Crystals of two elements: elastic constant C12, minimum direct gap, elastic constant C11 and elastic constant C33

Here are 18 crystals of two elements. We calculated their elastic constant C12, minimum direct gap, elastic constant C11 and elastic constant C33 with PBE, using the unnamed code.

| crystal | structure | C12 (GPa) | minimum direct gap (eV) | C11 (GPa) | C33 (GPa) |
|---|---|---|---|---|---|
| TiO2 | P3_221 | 57 | 3.4 | 96.7 | 101 |
| SnO2 | P3_121 | 11 | 1.9 | 20.1 | 43 |
| HfSe2 | I-42d | −1 | 2.3 | 13.4 | 18 |
| GeSe2 | I-42d | −1 | 1.7 | 28.5 | 30 |
| HfO2 | P4_2/nmc | 226 | 4.7 | 352.9 | 265 |
| In2O3 | R-3c | 133 | 1.0 | 257.3 | 198 |
| Ga2S3 | R-3c | 76 | 0.5 | 137.3 | 143 |
| SiGe | R-3m | 38 | 0.4 | 154.7 | 163 |
| WO3 | P6/mmm | 87 | 1.4 | 373.6 | 561 |
| SiO2 | rutile | 162 | 5.0 | 385.7 | 691 |
| TiO2 | I4_1/amd | 150 | 2.4 | 320.4 | 190 |
| GeC | R-3m | 60 | 1.6 | 358.1 | 391 |
| Na2Te | P6_3/mmc | 31 | 1.0 | 35.3 | 24 |
| Ga2O3 | R-3c | 161 | 2.6 | 351.8 | 323 |
| SiC | P-6m2 | 83 | 2.8 | 463.0 | 515 |
| AlSb | wurtzite | 33 | 1.0 | 91.2 | 105 |
| SiO2 | P3_221 | −1 | 6.0 | 81.1 | 89 |
| CO2 | P4_12_12 | 23 | 6.8 | 327.9 | 214 |

Now group them. Crystals that contain oxygen: 10 of them, mean elastic constant C12 101 GPa. All the others: mean elastic constant C12 40 GPa. Now compare the elastic constant C12 with the elastic constant C11. A higher elastic constant C12 mostly comes with a higher elastic constant C11. Here's an exception. The elastic constant C12 of TiO2 (P3_221), 57 GPa, is higher than the 23 GPa of CO2. Even so, the elastic constant C11 of TiO2 (P3_221) is lower: 96.7 GPa, where CO2 has 327.9 GPa.